A comparison of defect formation energy and outward shift of the neighbours among point defects in crystals that contain germanium

Here we give the defect formation energy and outward shift of the neighbours for 9 point defects in crystals that contain germanium. These are calculated values, obtained with r2SCAN in the unnamed plane-wave code.

| crystal | crystal structure | defect | defect formation energy (eV) | mean outward shift of neighbours (Å) |
|---|---|---|---|---|
| Si4GeC2 | R3m | Si vacancy (site 7 of 8), cell of 41 atoms | 2.049 | 0.472 |
| Ge3Sn | P3m1 | Sn-on-Ge antisite (site 5 of 6), cell of 32 atoms | −0.340 | 0.109 |
| SiGeO4 | Cmmm | Ge-on-Si antisite, cell of 48 atoms | 3.204 | 0.071 |
| Pt8Si5Ge3 | Cm | Ge-on-Si antisite (next to 1 Ge, 6 Pt and 1 Si), cell of 32 atoms | 0.389 | 0.048 |
| Zr2TaGe2 | P4/mbm | Ge-on-Zr antisite, cell of 40 atoms | 4.144 | 0.044 |
| LaCuAuGe2 | I-4m2 | Cu vacancy, cell of 24 atoms | 0.504 | 0.025 |
| ZnNi2Ge | Heusler | Ni-on-Zn antisite, cell of 32 atoms | 0.040 | 0.011 |
| Si8Ge3Sn | Cm | Si vacancy (site 4 of 8), cell of 23 atoms | 2.949 | −0.017 |
| Ru4Si3Ge | R3 | Ge vacancy, cell of 31 atoms | 2.300 | −0.066 |

At the two ends of the defect formation energy range stand the Ge-on-Zr antisite in Zr2TaGe2, at the top with 4.144 eV, and the Sn-on-Ge antisite in Ge3Sn, at the bottom with −0.340 eV. Knowing the defect formation energy of a crystal in this set tells us little about its outward shift of the neighbours. The defect energies are given for neutral defects, with atoms exchanged with the pure elements.